Calculated mean nearest-neighbour distance, energy above the bulk and layer spacing for sheets that contain zinc

The table below lists mean nearest-neighbour distance, energy above the bulk and layer spacing for 8 sheets that contain zinc. All values are calculated, using PET-OMAD-S+D3(BJ) in UPET 0.3.1.

```
crystal       form  mean nearest-neighbour distance (Å)  energy above the bulk (J/m²)  layer spacing (Å)
ZnBi2Se4  2 layers                                2.738                          0.69             12.272
Zn2AsBr   3 layers                                2.411                          0.45              6.561
ZnCl2     3 layers                                2.260                          0.27              5.230
Zn2In2S5  2 layers                                2.360                          0.96             15.021
MgZnCl4   2 layers                                2.447                          0.30              5.697
Zn2PBr    4 layers                                2.333                          0.45              6.539
Zn2NCl    2 layers                                2.027                          0.50              6.357
ZnGa2S4   2 layers                                2.260                          0.42             11.828
```

The energy above the bulk ranges from 0.27 J/m² for ZnCl2 to 0.96 J/m² for Zn2In2S5. Layer spacing and energy above the bulk tend to go together. Where the layer spacing is larger, the energy above the bulk is usually higher too. The trend breaks for ZnGa2S4 and Zn2NCl. Their layer spacings are 11.828 Å and 6.357 Å, their energies above the bulk 0.42 J/m² and 0.50 J/m². So ZnGa2S4 has the larger layer spacing but a lower energy above the bulk.